Formation energy, density and volume per atom of crystals that contain lead, calculated values

Using r2SCAN in VASP, we calculated the formation energy, density and volume per atom of 10 crystals that contain lead, which the table below summarizes. The mean atomic mass is not a calculated result but follows directly from the chemical formula.

```
crystal,mean atomic mass (u),formation energy (eV/atom),density (g/cm³),volume per atom (Å³)
Sr2HfPbO6 (P4/mmm),65.69,-2.7768,7.5,14.567
ZrNbPb2O6 (R3m),69.45,-2.4612,8.2,14.064
Ba2PdPbO4 (I4/mmm),81.53,-1.9168,7.7,17.526
NbSnPb2O6 (I4/m),72.20,-1.8664,8.8,13.635
SrSn2PbSe6 (Imm2),100.61,-0.6949,5.9,28.407
CdPbSeS (I-4m2),107.66,-0.6374,7.1,25.053
Zr5CdPb3 (P6_3/mcm),132.24,-0.3605,9.7,22.750
Na9Pb4 (Cmcm),79.67,-0.2493,4.6,29.015
ZnCu2PbTe4 (Aem2),113.76,-0.2246,6.4,29.625
Pb2NCl (R-3m),115.96,-0.1851,8.5,22.605
```

The density is highest for Zr5CdPb3 (9.7 g/cm³) and lowest for Na9Pb4 (4.6 g/cm³). A larger volume per atom is, in most cases, accompanied by a lower density. The trend does not hold for Zr5CdPb3 and Sr2HfPbO6. Although the volume per atom of Zr5CdPb3 is larger (22.750 Å³ compared with 14.567 Å³), its density is higher, at 9.7 g/cm³ against 7.5 g/cm³. Heavier atoms make Zr5CdPb3 the denser of the two. With a mean atomic mass of 132.24 u against 65.69 u for Sr2HfPbO6, it is denser despite the larger volume per atom.